Calculations with CHGNet 0.3.0 in the chgnet package gave the density and volume per atom of 10 crystals of space group I-42d, which are collected in the table. The column for mean atomic mass is obtained from the formula of each crystal and not from the calculations.

| crystal | density (g/cm³) | volume per atom (Å³) | mean atomic mass (u) |
|---|---|---|---|
| AlAgTe2 | 5.190 | 31.201 | 98 |
| LiGaTe2 | 4.559 | 30.216 | 83 |
| GaAgSe2 | 5.390 | 25.842 | 84 |
| MgSiAs2 | 3.530 | 23.784 | 51 |
| CdGeP2 | 4.399 | 23.310 | 62 |
| AlAgS2 | 3.812 | 21.669 | 50 |
| MgSiP2 | 2.256 | 21.038 | 29 |
| GaCuS2 | 4.292 | 19.093 | 49 |
| SiO2 | 2.099 | 15.843 | 20 |
| MgSiN2 | 3.085 | 10.819 | 20 |

The highest density in the table is that of GaAgSe2, at 5.390 g/cm³, and the lowest is that of SiO2, at 2.099 g/cm³. The data show that a higher mean atomic mass is usually found alongside a higher density.

GaCuS2 and MgSiAs2 do not follow the tendency. The density is 4.292 g/cm³ for GaCuS2 and 3.530 g/cm³ for MgSiAs2, so higher for GaCuS2, while the mean atomic mass of GaCuS2 (49 u) is lower than that of MgSiAs2 (51 u). Density is the mean atomic mass divided by the volume per atom. The atoms of MgSiAs2 are heavier than those of GaCuS2, but each occupies 23.784 Å³, against 19.093 Å³. The larger volume per atom is therefore why MgSiAs2 is the less dense crystal. The mean density is 2.742 g/cm³ among the 4 crystals that contain silicon and 4.607 g/cm³ among the remainder. The series MgSiN2 3.085 g/cm³, MgSiP2 2.256 g/cm³, MgSiAs2 3.530 g/cm³ replaces one element by the next heavier member of its group each time. The density does not change in one direction along it.